Lithium interstitials: maximum gap near the Fermi level and defect formation energy

The maximum gap near the Fermi level and defect formation energy given here for 9 lithium interstitials come from PBE calculations in VASP 6.6.1.

```
crystal    crystal structure                             defect  max. gap near the Fermi level (eV)  defect formation energy (eV)
YN                 rock salt  Li interstitial, cell of 33 atoms                                 0.2                          2.05
Si4Ge                    R3m  Li interstitial, cell of 31 atoms                                 0.5                          0.41
Sc4InN5                 C2/m  Li interstitial, cell of 31 atoms                                 0.8                          2.39
GeO2                P4_2/mnm  Li interstitial, cell of 25 atoms                                 1.3                          0.11
AlInP2                   R3m  Li interstitial, cell of 29 atoms                                 1.4                          0.28
SrMg2FeH8              P-3m1  Li interstitial, cell of 37 atoms                                 1.5                          0.74
MgTe                wurtzite  Li interstitial, cell of 37 atoms                                 2.2                          0.78
GaBO3                   R-3c  Li interstitial, cell of 41 atoms                                 3.6                          1.71
Si3N4                 P6_3/m  Li interstitial, cell of 29 atoms                                 4.3                          2.22
```

The highest defect formation energy belongs to the Li interstitial in Sc4InN5 (2.39 eV), the lowest defect formation energy to the Li interstitial in GeO2 (0.11 eV). Knowing the defect formation energy says little here about the maximum gap near the Fermi level. Averaged over the 3 crystals that contain nitrogen, the defect formation energy is 2.22 eV. Over the others it is 0.67 eV. Only neutral defects are considered, and atoms are exchanged with the pure elements in computing their energies.